### Sommerfeld coefficient and maximum instantaneous d-shell moment for crystals that contain palladium

The following values are calculated, not measured: Sommerfeld coefficient and maximum instantaneous d-shell moment for 9 crystals that contain palladium, obtained with PBEsol+DMFT in w2dynamics. The geometries used here come from an earlier relaxation with PBEsol. DMFT describes the paramagnet at 600 K.

| crystal | structure | Sommerfeld coefficient γ (mJ/(K²·mol of atoms)) | max. instantaneous moment of a d shell (μB) |
|---|---|---|---|
| CoPd | Pmma | 40.149 | 1.90 |
| Co2PdPt | Pmmm | 29.041 | 1.88 |
| Co3Pd2 | P-3m1 | 16.255 | 1.78 |
| TiPd | Pmma | 3.553 | 1.68 |
| TiPd | P2_1/m | 3.051 | 1.67 |
| PdSnBr6 | R-3 | 1.956 | 0.99 |
| HfAlPd2 | Heusler | 1.310 | 0.78 |
| PdCN2 | P6_3/mmc | 0.929 | 1.06 |
| Al3Pd5 | Cmmm | 0.814 | 0.69 |

Crystals with a larger maximum instantaneous d-shell moment tend to have a larger Sommerfeld coefficient as well, although the trend is not strict. This does not hold for PdCN2 and PdSnBr6. Although the maximum instantaneous d-shell moment of PdCN2 is larger (1.06 μB compared with 0.99 μB), its Sommerfeld coefficient is smaller (0.929 mJ/(K²·mol of atoms) compared with 1.956 mJ/(K²·mol of atoms)). For the 3 crystals that contain cobalt, the Sommerfeld coefficient averages 28.482 mJ/(K²·mol of atoms). The remaining crystals average 1.935 mJ/(K²·mol of atoms).